The table below lists the band gap and cohesive energy of 11 crystals of two elements, calculated with r2SCAN+rVV10 in the unnamed code. Unlike the other columns, the mean atomic mass is determined by the formula alone and is not a result of the calculations.

| crystal | band gap (eV) | mean atomic mass (u) | cohesive energy (eV/atom) |
|---|---|---|---|
| HgF (I4/mmm) | 1.56 | 109.79 | 2.19 |
| PbTe (Pnma) | 0.34 | 167.40 | 3.25 |
| GeTe (Fm-3m) | 0.12 | 100.11 | 3.30 |
| CsCl (CsCl type) | 5.81 | 84.18 | 3.39 |
| CoSb (NiAs type) | 0.00 | 90.35 | 3.94 |
| AlPd (CsCl type) | 0.00 | 66.70 | 4.97 |
| WSe2 (P-6m2) | 1.21 | 113.93 | 5.21 |
| BaF2 (P6_3/mmc) | 6.55 | 58.44 | 5.49 |
| SrF2 (fluorite) | 7.53 | 41.87 | 5.52 |
| BN (R3m) | 4.63 | 12.41 | 6.96 |
| BN (Fmm2) | 3.89 | 12.41 | 6.96 |

Comparable values of the cohesive energy (3.25 eV/atom for PbTe, 3.30 eV/atom for GeTe) are accompanied by distinctly different values of the mean atomic mass (167.40 u and 100.11 u). In general, a higher cohesive energy is accompanied by a lower mean atomic mass. Not all crystals follow this pattern. The cohesive energy is higher for WSe2 (5.21 eV/atom) than for CsCl (3.39 eV/atom), whereas the mean atomic mass of WSe2 (113.93 u) is higher than that of CsCl (84.18 u).